The following table contains calculated values of outward shift of the neighbours and maximum shift of a host atom for 8 point defects in crystals that contain sulfur. The calculations were carried out in UPET 0.3.1 with PET-MAD-S 1.6.

| crystal | crystal structure | defect | mean outward shift of neighbours (Å) | max. shift of a host atom (Å) |
|---|---|---|---|---|
| WMoS4 | – | S-on-W antisite, sheet, cell of 36 atoms | 0.076 | 0.1 |
| PtS | P4_2/mmc | S-on-Pt antisite, −0.75% biaxial strain in the (001) plane, cell of 32 atoms | 0.046 | 0.0 |
| Sn4Te3SeS4 | R3m | Sn-on-Te antisite, cell of 24 atoms | 0.009 | 0.2 |
| Cd4TeSe2S | P3m1 | S vacancy, cell of 31 atoms | -0.135 | 0.8 |
| SnPb4Te3S2 | R-3m | S-on-Te antisite (site 1 of 2), cell of 30 atoms | -0.189 | 0.3 |
| CdS | wurtzite | S vacancy, cell of 35 atoms | -0.291 | 0.7 |
| Ga2In4Se5S | – | Se vacancy (site 4 of 5), sheet, cell of 35 atoms | -0.349 | 0.4 |
| Cs4Au6S5 | P31m | Au-on-S antisite (3-fold site), cell of 30 atoms | -0.572 | 0.6 |

When the crystals are compared in pairs, the one with the larger maximum shift of a host atom usually has the smaller outward shift of the neighbours. The trend does not hold everywhere. Compared with the Se vacancy in Ga2In4Se5S, the S vacancy in Cd4TeSe2S has a larger maximum shift of a host atom (0.8 Å against 0.4 Å), but its outward shift of the neighbours is larger (-0.135 Å against -0.349 Å).